Crystals of space group Immm that contain carbon: lattice parameter b, longitudinal speed of sound, Debye temperature and Young's modulus

The table lists the lattice parameter b, longitudinal speed of sound, Debye temperature and Young's modulus of 19 crystals of space group Immm that contain carbon. All values were calculated with PET-OMAD-S in UPET.

| crystal | b (Å) | longitudinal speed of sound (km/s) | elastic Debye temperature (K) | Young's modulus (GPa) |
|---|---|---|---|---|
| TiTa2C3 | 4.39 | 6.6 | 567.5 | 414.70 |
| Ta3NbSiC3 | 4.66 | 5.9 | 461.1 | 311.90 |
| TiNb2C3 | 4.40 | 8.1 | 699.8 | 381.53 |
| HfTa2C3 | 4.49 | 5.9 | 499.6 | 408.21 |
| HfTa2V2C5 | 4.38 | 6.7 | 586.0 | 420.45 |
| Zr3Hf2C2N3 | 4.57 | 6.7 | 576.0 | 379.03 |
| Hf2TaC3 | 4.54 | 6.0 | 517.7 | 422.93 |
| Ti2VC3 | 4.23 | 9.2 | 845.2 | 387.69 |
| ZrTa2C3 | 4.51 | 6.4 | 531.5 | 391.62 |
| NbW2C3 | 4.37 | 6.4 | 511.4 | 386.74 |
| KC | 5.99 | 4.1 | 227.1 | 17.88 |
| Ta2NbC3 | 4.44 | 6.3 | 517.9 | 382.59 |
| Ti3C2N | 4.26 | 9.7 | 888.3 | 421.00 |
| Ta2GeC | 5.13 | 4.7 | 334.5 | 200.65 |
| Ta2VC3 | 4.36 | 6.5 | 559.4 | 412.63 |
| NbAl2C3 | 4.37 | 8.6 | 737.9 | 295.48 |
| HfTa6C7 | 4.46 | 5.9 | 493.1 | 404.01 |
| ZrHf2C3 | 4.63 | 6.3 | 533.4 | 371.13 |
| ZrTa6C7 | 4.47 | 6.1 | 505.5 | 396.80 |

Crystals with a larger lattice parameter b mostly have a lower longitudinal speed of sound. There are exceptions. Compare Zr3Hf2C2N3 and Ta2NbC3. Zr3Hf2C2N3 has the larger lattice parameter b, 4.57 Å against 4.44 Å. But its longitudinal speed of sound is higher, 6.7 km/s against 6.3 km/s. Going down the group for one element, the lattice parameter b changes direction along the way: TiTa2C3 4.39 Å, ZrTa2C3 4.51 Å, HfTa2C3 4.49 Å. A similar lattice parameter b does not mean a similar longitudinal speed of sound. Ta2NbC3 and NbAl2C3 have 4.44 Å and 4.37 Å, but 6.3 km/s and 8.6 km/s. The lattice parameter b is largest for KC and smallest for Ti2VC3. The values are 5.99 Å and 4.23 Å. Not all of these crystals may be possible to make. Calculations of this kind do not show this. Some exist only on paper.